## Results for crystals of space group R-3c that contain oxygen: lattice parameter c and effective hole mass

We ran PBE calculations in the unnamed code for 10 crystals of space group R-3c that contain oxygen, and the table gives their lattice parameter c and effective hole mass.

<table>
<tr><th>crystal</th><th>c (Å)</th><th>hole mass (mₑ)</th></tr>
<tr><td>AgNO3</td><td>17.827</td><td>2.372</td></tr>
<tr><td>ScCoO3</td><td>12.160</td><td>1.942</td></tr>
<tr><td>LiTaO3</td><td>13.808</td><td>1.777</td></tr>
<tr><td>GaInO3</td><td>13.403</td><td>1.352</td></tr>
<tr><td>GaBiO3</td><td>13.351</td><td>0.987</td></tr>
<tr><td>ScGaO3</td><td>14.694</td><td>0.950</td></tr>
<tr><td>ScAlO3</td><td>12.611</td><td>0.931</td></tr>
<tr><td>LaLuO3</td><td>14.533</td><td>0.908</td></tr>
<tr><td>ScInO3</td><td>14.262</td><td>0.780</td></tr>
<tr><td>LuInO3</td><td>15.060</td><td>0.640</td></tr>
</table>

For the effective hole mass, the two ends of the table are LuInO3 at 0.640 mₑ and AgNO3 at 2.372 mₑ. Sorting the crystals by lattice parameter c leaves the effective hole masses without a clear trend. The effective hole mass shows no steady trend along ScAlO3 0.931 mₑ, ScGaO3 0.950 mₑ, ScInO3 0.780 mₑ, although only one element is replaced, down its group.